# Films that contain silver: density of states near the Fermi level, surface energy, net spin moment per atom and work function

Below are the density of states near the Fermi level, surface energy, net spin moment per atom and work function of 6 films that contain silver. The calculations used PBE as implemented in GPAW.

| crystal | crystal structure | film | DOS within 0.2 eV of the Fermi level (states/eV per atom) | surface energy (J/m²) | net moment per atom (μB) | work function (eV) |
|---|---|---|---|---|---|---|
| Ti3Ag(111) | Cu3Au type | 4.7 Å | 1.59 | 1.636 | 0.3 | 4.14 |
| Fe2CoAg(110) | Pmmm | 6.4 Å | 1.12 | 1.617 | 1.8 | 4.69 |
| Ni5Ag2(100) | C2/m | 15.3 Å | 1.36 | 1.590 | 0.4 | 4.72 |
| Co3Ag(111) | Cu3Au type | 6.4 Å | 0.91 | 1.424 | 1.3 | 4.90 |
| TiAgGe(10-10) | P-62m | 17.5 Å | 0.86 | 1.268 | 0.1 | 3.87 |
| CoAg(11-20) | R-3m | 9.5 Å | 1.07 | 1.040 | 0.9 | 4.21 |

Crystals with a higher density of states near the Fermi level mostly have a higher surface energy as well. The tendency does not hold for Ni5Ag2(100) and Fe2CoAg(110). Although Ni5Ag2(100) has a higher density of states near the Fermi level (1.36 states/eV per atom against 1.12 states/eV per atom), its surface energy of 1.590 J/m² is lower than the 1.617 J/m² of Fe2CoAg(110). Ti3Ag(111) has the highest surface energy in the table, 1.636 J/m², and CoAg(11-20) has the lowest surface energy, 1.040 J/m².